Here we look at 6 crystals with the bcc structure. For each one, the elastic constant C44, lattice parameter a and bulk modulus were computed with MEAM, using LAMMPS 22 Jul 2025, and the results are collected in the table.

```
crystal	C44 (GPa)	a (Å)	bulk modulus (GPa)
Fe	121	2.86	173.4
Co	141	2.81	196.9
Cr	131	2.88	191.4
Nb	23	3.30	173.1
V	50	3.00	158.8
Mg	35	3.57	37.5
```

A crystal with a larger lattice parameter a will, more often than not, have a lower elastic constant C44. Cr and Fe run against this tendency. Cr has the larger lattice parameter a of the two (2.88 Å and 2.86 Å), while its elastic constant C44 is higher (131 GPa and 121 GPa). Scanning the lattice parameter a column, you will find the largest value for Mg, at 3.57 Å, and the smallest for Co, at 2.81 Å.